**Calculated ionisation energy and band gap of films with (10-10) faces**

The table below lists the ionisation energy and band gap of 9 films with (10-10) faces, all calculated with HSE06@PBE in GPAW 26.7.0. For the geometry, an earlier relaxation with PBEsol was used.

```
crystal	crystal structure	film	ionisation energy (eV)	band gap (eV)
SiGe(10-10)	wurtzite	10.2 Å, H-capped	4.8	1.5
ZnTe(10-10)	P6_422	13.5 Å	5.3	1.4
CdTe(10-10)	wurtzite	15.8 Å	5.7	1.8
GaP(10-10)	wurtzite	6.6 Å	5.7	2.2
MgTe(10-10)	P6_3mc	11.8 Å	6.2	2.8
Li2HCl(10-10)	R-3m	3.8 Å	6.3	4.3
Cs5RbCl6(10-10)	P-3m1	12.6 Å	6.4	4.5
GaN(10-10)	wurtzite	8.3 Å	6.5	2.8
AgCl(10-10)	wurtzite	14.6 Å	7.5	2.8
```

Here ionisation energy and band gap go hand in hand. Where the ionisation energy is higher, the band gap is usually larger too. Compare GaN(10-10) with Li2HCl(10-10). GaN(10-10) has a higher ionisation energy, 6.5 eV against 6.3 eV, and still its band gap, at 2.8 eV, is smaller than that of Li2HCl(10-10), at 4.3 eV. On average, the band gap is 3.9 eV for the 3 crystals that contain chlorine and 2.1 eV for the others. Cs5RbCl6(10-10) and GaN(10-10) have nearly the same ionisation energy, 6.4 eV and 6.5 eV, but clearly different band gaps: 4.5 eV against 2.8 eV.